# Log entry, crystals that contain arsenic: mean nearest-neighbour distance and density

This table holds the mean nearest-neighbour distance and density for 16 crystals that contain arsenic. None of it is measured: the numbers were computed with SevenNet-l3i5, using SevenNet. Keep in mind that the mean atomic mass is fixed by the formula and is not an output of the calculations.

| crystal | structure | mean nearest-neighbour distance (Å) | mean atomic mass (u) | density (g/cm³) |
|---|---|---|---|---|
| TaAs | rock salt | 2.620 | 128 | 11.8 |
| HoAs | rock salt | 2.901 | 120 | 8.2 |
| Nb2AsP | Pc | 2.573 | 73 | 7.1 |
| B2SbAs | R3m | 2.129 | 55 | 5.7 |
| AlIn4As4N | Cm | 2.428 | 80 | 5.4 |
| LiCoAs | P4/nmm | 2.459 | 47 | 5.4 |
| Ga3In4As7 | R3m | 2.567 | 85 | 5.2 |
| Ga3BAs4 | R3m | 2.338 | 65 | 5.1 |
| In3As2P | P3m1 | 2.628 | 88 | 5.1 |
| AlGaIn2As4 | R3m | 2.552 | 78 | 4.9 |
| Y4AsClO4 | C2/m | 2.383 | 53 | 4.8 |
| Ga2AsP | P3m1 | 2.412 | 61 | 4.6 |
| AlBSbAs | P3m1 | 2.265 | 59 | 4.6 |
| AlInAs2 | R3m | 2.536 | 73 | 4.6 |
| Al5GaAs6 | P3m1 | 2.479 | 55 | 3.8 |
| Al3SbAs2 | C222_1 | 2.543 | 59 | 3.7 |

The mean nearest-neighbour distance ranges from 2.129 Å for B2SbAs up to 2.901 Å for HoAs. Crystals with a higher mean atomic mass tend to have a larger mean nearest-neighbour distance as well, though this is a tendency and not a strict rule. Take Ga3BAs4 (mean atomic mass 65 u, mean nearest-neighbour distance 2.338 Å) and Al5GaAs6 (mean atomic mass 55 u, mean nearest-neighbour distance 2.479 Å). The first has the higher mean atomic mass, but its mean nearest-neighbour distance is smaller, which goes against the trend.